### Films that contain indium and their minimum direct gap and ionisation energy

The table lists the minimum direct gap and ionisation energy of 13 films that contain indium, calculated with rev-vdW-DF2 in CP2K. The crystal structures used here had previously been relaxed with PBE.

| crystal | crystal structure | film | minimum direct gap (eV) | ionisation energy (eV) |
|---|---|---|---|---|
| AlInAsP(11-20) | P3m1 | 6.2 Å | 1.149 | 5.5 |
| InTe(101) | I4/mcm | 5.5 Å | 0.372 | 4.7 |
| InBP2(11-20) | R3m | 7.4 Å | 0.781 | 5.2 |
| In5As3P2(11-20) | R3m | 6.5 Å | 0.835 | 5.2 |
| ScInS3(10-10) | P6_3/mmc | 14.4 Å | 0.821 | 5.8 |
| InAuTeSe(11-20) | R3m | 9.1 Å | 0.742 | 5.3 |
| SrIn2P2(11-20) | P6_3/mmc | 8.3 Å | 0.404 | 3.8 |
| AlIn2AsP2(100) | Imm2 | 8.3 Å | 1.377 | 5.5 |
| Sc4InN5(010) | Immm | 9.1 Å | 0.787 | 4.2 |
| Al2In3Sb3As2(100) | Imm2 | 8.9 Å | 0.738 | 4.7 |
| Ga4InAs2P3(11-20) | R3m | 4.0 Å | 1.885 | 5.4 |
| Al2InP3(100) | Cmc2_1 | 17.9 Å | 2.075 | 5.7 |
| Ga2InN3(010) | Imm2 | 5.0 Å | 1.227 | 6.0 |

The largest minimum direct gap in the table belongs to Al2InP3(100) (2.075 eV), the smallest minimum direct gap to InTe(101) (0.372 eV). Minimum direct gap and ionisation energy are positively correlated in this set: crystals whose minimum direct gap is larger mostly have a higher ionisation energy. Ga4InAs2P3(11-20) and ScInS3(10-10) run counter to this tendency. With 1.885 eV, Ga4InAs2P3(11-20) has a larger minimum direct gap than ScInS3(10-10) with 0.821 eV, but a lower ionisation energy: 5.4 eV compared with 5.8 eV. The comparison of Sc4InN5(010) with InAuTeSe(11-20) also departs from the trend. Although the minimum direct gap of Sc4InN5(010) is larger (0.787 eV compared with 0.742 eV), its ionisation energy of 4.2 eV is lower than the 5.3 eV found for InAuTeSe(11-20). Averaged over the 4 crystals that contain aluminium, the minimum direct gap is 1.335 eV. For the remaining crystals the mean is 0.873 eV.